Calculated formation energy, net spin moment per atom and volume per atom of crystals of three elements

We compute the formation energy, net spin moment per atom and volume per atom of 12 crystals of three elements with PBE+U, using VASP, and collect the results in the table below. The mean atomic mass column reflects the composition only and is not a result of the calculations.

| crystal | mean atomic mass (u) | formation energy (eV/atom) | net moment per atom (μB) | volume per atom (Å³) |
|---|---|---|---|---|
| Li2NiF5 (C2/c) | 21 | −2.59 | 0.00 | 10.36 |
| Mn2Tl14O9 (P3) | 125 | −0.92 | 0.00 | 25.97 |
| Li2V4O11 (C2/m) | 23 | −2.34 | 0.00 | 11.79 |
| Gd4Ga12Ni (Im-3m) | 90 | −0.55 | 0.00 | 19.03 |
| InFeF5 (Cmcm) | 38 | −2.67 | 0.00 | 15.68 |
| FeRhF5 (C2/c) | 36 | −2.14 | 0.00 | 13.79 |
| Ga4Ni2O9 (Pbam) | 36 | −1.64 | 0.13 | 13.19 |
| Na3CrF6 (P2_1/c) | 23 | −3.08 | 0.30 | 13.01 |
| MnAg2O3 (Cmc2_1) | 53 | −0.87 | 0.50 | 14.89 |
| V7SbO12 (C2/m) | 34 | −2.25 | 0.70 | 10.99 |
| K2Mn6O13 (C2/m) | 29 | −1.79 | 0.86 | 12.39 |
| EuY2Ni (Pnma) | 97 | −0.12 | 1.89 | 28.27 |

The mean atomic mass and the volume per atom follow a common trend: where the mean atomic mass is higher, the volume per atom is usually larger too. The trend does not hold for V7SbO12 and Na3CrF6. Although the mean atomic mass of V7SbO12 is higher (34 u against 23 u), its volume per atom is smaller (10.99 Å³ against 13.01 Å³). The largest volume per atom belongs to EuY2Ni (28.27 Å³) and the smallest volume per atom to Li2NiF5 (10.36 Å³).